Computed formation energy and bulk modulus of crystals of space group P-6m2 that contain phosphorus

The values of formation energy and bulk modulus in the table come from PET-MAD-S 1.6 calculations in UPET 0.3.1 on 16 crystals of space group P-6m2 that contain phosphorus. We derive the mean atomic mass from the formula, not from the calculations. Calculations of this kind do not show whether all of these crystals can be made, and some of them exist only on paper.

\begin{tabular}{lrrr}
\hline
crystal & mean atomic mass (u) & formation energy (eV/atom) & bulk modulus (GPa) \\
\hline
Ba2Hf2P3F3 & 78 & -2.16 & 18.9 \\
Mg2MoP2F & 38 & -1.16 & 88.4 \\
KPb2PCl2 & 93 & -1.09 & 32.6 \\
TaNbP2 & 84 & -1.07 & 170.0 \\
Ta4NbP5 & 97 & -1.03 & 165.2 \\
Y2BiP3 & 80 & -1.00 & 78.3 \\
RbPb2PBr2 & 115 & -0.97 & 30.0 \\
Nb2AsP & 73 & -0.96 & 163.0 \\
K4PCl & 37 & -0.92 & 15.6 \\
Cs4PCl & 100 & -0.90 & 13.2 \\
Rb4PCl & 68 & -0.87 & 13.4 \\
Rb4PBr & 75 & -0.84 & 12.5 \\
NbVPC & 47 & -0.83 & 222.2 \\
K2ZnCdP2 & 53 & -0.52 & 38.9 \\
Al2AsP & 40 & -0.36 & 96.0 \\
AlGaIn2Sn8P4 & 87 & 0.12 & 49.5 \\
\hline
\end{tabular}

Sorting by the mean atomic mass leaves the bulk modulus without any clear pattern. The mean bulk modulus reaches 180.1 GPa among the 4 crystals that contain niobium and 40.6 GPa among the rest.